We calculated the volume per atom and electronic permittivity of 14 crystals that contain strontium with PBEsol, using VASP, and the results are collected in the following table.

| crystal | structure | volume per atom (Å³) | electronic relative permittivity |
|---|---|---|---|
| SrCl2 | P-62m | 24.641 | 3.39 |
| Sr2CuBrO2 | R-3m | 21.837 | 3.90 |
| CsSrF3 | R-3c | 21.091 | 2.30 |
| Ba2SrWO6 | R-3 | 15.603 | 4.51 |
| Ba3SrNb2O9 | P-3m1 | 15.515 | 4.58 |
| SrCrO4 | I4_1/amd | 15.291 | 3.40 |
| Sr2LaTaO6 | R-3 | 15.040 | 4.49 |
| SrCaZr2O6 | P4/mmm | 13.956 | 4.66 |
| SrTaSbO6 | F-43m | 13.572 | 4.46 |
| Sr2TiO4 | I4/mmm | 13.436 | 5.05 |
| Sr2HfTiO6 | Pmm2 | 12.910 | 5.02 |
| Sr2ZrTiO6 | P4/m | 12.834 | 5.42 |
| SrTi2SnO6 | Amm2 | 12.139 | 6.65 |
| SrTiO3 | R3c | 11.832 | 6.23 |

- Among the crystals considered, SrTi2SnO6 has the highest electronic permittivity (6.65) and CsSrF3 the lowest (2.30).
- Crystals with a larger volume per atom tend to have a lower electronic permittivity.
- Not all crystals follow this pattern. The volume per atom is larger for Ba3SrNb2O9 (15.515 Å³) than for SrTaSbO6 (13.572 Å³), whereas the electronic permittivity of Ba3SrNb2O9 (4.58) is higher than that of SrTaSbO6 (4.46).
- The mean electronic permittivity is 5.67 for the 5 crystals that contain titanium and 3.97 for the rest of the set.